### Results for crystals of space group F-43m, Fermi velocity and maximum atomic spin moment

For 8 crystals of space group F-43m, I calculated Fermi velocity and maximum atomic spin moment with PBE in FLEUR MaX-R8.1, and the table collects them. Structures came from an earlier relaxation with PBEsol.

| crystal | mean Fermi velocity (×10⁵ m/s) | max. spin moment of an atom (μB) |
|---|---|---|
| InCoNiCu | 2.1 | 1.0 |
| Co2AgSn | 2.2 | 1.6 |
| AlCoNiCu | 2.3 | 0.8 |
| GaCoNiCu | 2.3 | 0.8 |
| NbFeCoSi | 2.6 | 1.1 |
| Fe2NiSi | 2.9 | 2.5 |
| InFeAgPd | 4.4 | 3.0 |
| InAgPdRe | 4.5 | 1.7 |

Crystals with a larger maximum atomic spin moment mostly have a higher Fermi velocity as well, though not in every case. Not every crystal follows the trend. For InCoNiCu the maximum atomic spin moment is 1.0 μB, larger than the 0.8 μB of AlCoNiCu, and still its Fermi velocity (2.1 ×10⁵ m/s) is lower than that of AlCoNiCu (2.3 ×10⁵ m/s).

Calculations like these do not show whether all of these crystals can actually be made, and some exist only on paper.